**Summary of distance to the site's neighbours and substitution energy in sulfur-doped crystals**

This table covers 19 sulfur-doped crystals. Their distance to the site's neighbours and substitution energy were calculated in the unnamed code at the PBE level.

```
crystal    crystal structure                                                              defect  mean distance to neighbours (Å)  substitution energy (eV)
BN                  wurtzite                                           S-doped, cell of 72 atoms                             1.80                      8.47
Si2N2O                Cmc2_1                                           S-doped, cell of 40 atoms                             2.23                      4.86
Si2GeN4                 Imma                                           S-doped, cell of 28 atoms                             2.23                      3.41
AlN              zinc blende                                           S-doped, cell of 54 atoms                             2.22                      3.30
ScAlGa4N6                 Cm                                           S-doped, cell of 36 atoms                             2.35                      2.65
MgZn2O3                 Pmm2                                           S-doped, cell of 48 atoms                             2.31                      2.52
ZrNbN2                 P-6m2                                           S-doped, cell of 36 atoms                             2.41                      2.51
CrN                   I4/mmm                                           S-doped, cell of 32 atoms                             2.30                      1.99
HfGe5N8                   Pm                                           S-doped, cell of 28 atoms                             2.27                      1.75
Si5Ge4Sn                Imm2                                           S-doped, cell of 50 atoms                             2.55                      1.24
Nb2CN                   Imm2                                           S-doped, cell of 32 atoms                             2.39                      0.85
Al7As5P2                 R3m                                           S-doped, cell of 42 atoms                             2.46                      0.30
GaAlP2                   R3m                                           S-doped, cell of 28 atoms                             2.47                      0.27
LaFe4P12                Im-3                                           S-doped, cell of 34 atoms                             2.33                     -0.29
NaSnP                 Cmc2_1  S-doped, +1% biaxial strain in the (10-10) plane, cell of 24 atoms                             2.84                     -0.43
CaTe               rock salt                                           S-doped, cell of 32 atoms                             3.02                     -0.61
Hf3Pb3N8                Imm2                                           S-doped, cell of 28 atoms                             2.65                     -1.01
AlWMo2N4                  Cm                                           S-doped, cell of 24 atoms                             2.42                     -1.15
Rb3As               P6_3/mmc                                           S-doped, cell of 24 atoms                             3.85                     -1.35
```

In this set, the distance to the site's neighbours is largest for S-doped Rb3As (3.85 Å) and smallest for S-doped BN (1.80 Å). Across the table, distance to the site's neighbours and substitution energy mostly move in opposite directions, a larger distance to the site's neighbours usually meaning a lower substitution energy.

Despite a distance to the site's neighbours of 2.35 Å, larger than the 2.27 Å of S-doped HfGe5N8, S-doped ScAlGa4N6 has a substitution energy of 2.65 eV, which is higher than the 1.75 eV of S-doped HfGe5N8. S-doped Si5Ge4Sn is another exception: its distance to the site's neighbours of 2.55 Å is larger than the 2.33 Å of S-doped LaFe4P12, yet its substitution energy of 1.24 eV is higher than the -0.29 eV of S-doped LaFe4P12. Mean distance to the site's neighbours: 2.30 Å for the 11 crystals that contain nitrogen, 2.73 Å for the others.

Each defect is neutral, with its energy given for atoms exchanged with the pure elements.